### A comparison of elastic constant C11 and minimum optical phonon frequency among crystals of space group Im-3m

The entries of the following table give the elastic constant C11 and minimum optical phonon frequency of 15 crystals of space group Im-3m, as computed with PBEsol in the unnamed plane-wave code.

| crystal | C11 (GPa) | min. optical phonon at Γ (cm⁻¹) |
|---|---|---|
| TaW7 | 536.13 | 140.2 |
| Nb3W5 | 449.86 | 142.2 |
| Ta3W5 | 445.79 | 142.6 |
| Ta3Mo5 | 443.11 | 141.2 |
| Ti3W5 | 321.92 | 115.8 |
| Mn3AlCo4 | 319.54 | 169.2 |
| Ti3Mo5 | 293.59 | 164.5 |
| V7Cu | 288.24 | 130.6 |
| Fe4Co3Pt | 234.18 | -44.1 |
| Fe4Co3Pd | 221.65 | -75.2 |
| MnNi4Ge3 | 187.16 | -60.6 |
| GaNi4Ge3 | 185.05 | 27.2 |
| InNi4Ge3 | 174.15 | -48.1 |
| Mn3AlPt4 | 132.23 | 38.9 |
| Rb4Br3Cl | 38.65 | 25.0 |

In these crystals, a higher elastic constant C11 generally goes along with a higher minimum optical phonon frequency. A counterexample is provided by TaW7, whose elastic constant C11 of 536.13 GPa is higher than the 319.54 GPa of Mn3AlCo4, while its minimum optical phonon frequency of 140.2 cm⁻¹ is lower than that of Mn3AlCo4, which is 169.2 cm⁻¹.

Among all entries, the highest minimum optical phonon frequency is found for Mn3AlCo4 and the lowest minimum optical phonon frequency for Fe4Co3Pd, with values of 169.2 cm⁻¹ and -75.2 cm⁻¹ respectively. For the 3 crystals that contain germanium, the minimum optical phonon frequency averages -27.2 cm⁻¹. The remaining entries average 90.9 cm⁻¹. An imaginary phonon frequency is shown in the table as a negative value. Any such value means that this form of the structure is not stable.